Formation energy and mean nearest-neighbour distance of crystals of two elements

GPAW calculations with PBEsol supplied the formation energy and mean nearest-neighbour distance of the 17 crystals of two elements tabulated below.

```
crystal	structure	formation energy (eV/atom)	mean nearest-neighbour distance (Å)
CuRu	CsCl type	0.462	2.53
Al8C5	R-3m	0.184	2.04
V13Cu3	P4/mmm	0.077	2.54
MgAl	Imma	0.015	2.99
ZnAl2	P-3m1	0.009	2.74
W2Mo5	C2/m	-0.003	2.71
Ti3Zn	Pmm2	-0.041	2.77
TaAu	P4/mmm	-0.074	2.88
LiAl	P4/mmm	-0.088	2.72
CaCu5	P6/mmm	-0.109	2.54
ZnTe	NiAs type	-0.144	2.83
TiBe12	I4/mmm	-0.147	2.16
IrSn	P6/mmm	-0.170	2.72
Al5Mo	R-3c	-0.234	2.71
SrPt5	P6/mmm	-0.491	2.75
Ti2C	Fd-3m	-0.709	2.09
Li2S	antifluorite	-1.351	2.47
```

Of the crystals listed, MgAl has the largest mean nearest-neighbour distance, 2.99 Å, and Al8C5 the smallest, 2.04 Å. No clear relation between formation energy and mean nearest-neighbour distance appears in this table.